# Crystals of space group R-3: calculated effective electron mass and effective hole mass

The following table contains calculated values of the effective electron mass and effective hole mass for 20 crystals of space group R-3. The calculations were performed in the unnamed code with r2SCAN. The mean atomic mass is not a calculated result. It follows directly from the chemical formula.

| crystal | mean atomic mass (u) | electron mass (mₑ) | hole mass (mₑ) |
|---|---|---|---|
| MgSnSe3 | 75.99 | 0.089 | 0.651 |
| In2CdSiO6 | 46.61 | 0.235 | 1.585 |
| LiBiO3 | 52.78 | 0.389 | 2.804 |
| Lu3GaO6 | 69.06 | 0.408 | 2.033 |
| Lu6AlGaO12 | 66.93 | 0.447 | 2.051 |
| Na2TaAsO6 | 39.78 | 0.450 | 2.170 |
| Sr6Li2SbAsO12 | 42.19 | 0.451 | 2.133 |
| Sr3TeO6 | 48.65 | 0.456 | 2.099 |
| TaAg2AsO6 | 56.76 | 0.457 | 1.907 |
| TaNbAg2O6 | 58.56 | 0.476 | 1.773 |
| MgGeS3 | 38.62 | 0.525 | 0.693 |
| LiTa2CuO6 | 52.84 | 0.636 | 2.491 |
| AlGaS3 | 38.58 | 0.671 | 0.631 |
| ZrMoH2O6 | 28.52 | 0.679 | 0.732 |
| Sr2LaRuO6 | 51.12 | 0.888 | 3.750 |
| La2MgSiO6 | 42.62 | 0.888 | 1.789 |
| MoSiH2O6 | 22.20 | 1.282 | 0.897 |
| Li2TaPO6 | 32.18 | 1.312 | 2.706 |
| MoGeH2O6 | 26.66 | 1.314 | 1.027 |
| SnPb3O6 | 83.63 | 2.382 | 1.359 |

The effective hole mass ranges from 0.631 mₑ for AlGaS3 to 3.750 mₑ for Sr2LaRuO6. The effective hole mass and the mean atomic mass of these crystals do not appear to be related in any clear way. The 17 crystals that contain oxygen have a mean effective hole mass of 1.959 mₑ, compared with 0.658 mₑ for the remaining crystals.